Here we list 7 crystals of three elements together with their effective electron mass and minimum direct gap. The values are results of SCAN+rVV10 calculations that we run in VASP. All structures come from a prior relaxation with r2SCAN. The mean atomic mass needs no calculation, since the formula fixes it.

```
crystal                electron mass (mₑ)  mean atomic mass (u)  minimum direct gap (eV)
Mg4ZnO5 (I4/mmm)                     0.38                    24                    4.405
ScGa3C3 (P6_3/mmc)                   0.48                    41                    1.801
ZrIn2F6 (C2/m)                       2.17                    48                    3.363
Zr3HfO8 (C222)                       0.65                    48                    4.575
TiRhAs (half-Heusler)                0.62                    75                    1.667
ScCuTe2 (I-42d)                      1.37                    91                    1.300
YCuTe2 (I-42d)                       1.35                   102                    1.423
```

As a rule, where the mean atomic mass is higher, the minimum direct gap is smaller. Compare Zr3HfO8 with ScGa3C3: Zr3HfO8 has the higher mean atomic mass, 48 u against 41 u, while its minimum direct gap of 4.575 eV is larger than the 1.801 eV of ScGa3C3. The table places Zr3HfO8 at one end of the minimum direct gap range, with 4.575 eV, and ScCuTe2 at the other, with 1.300 eV.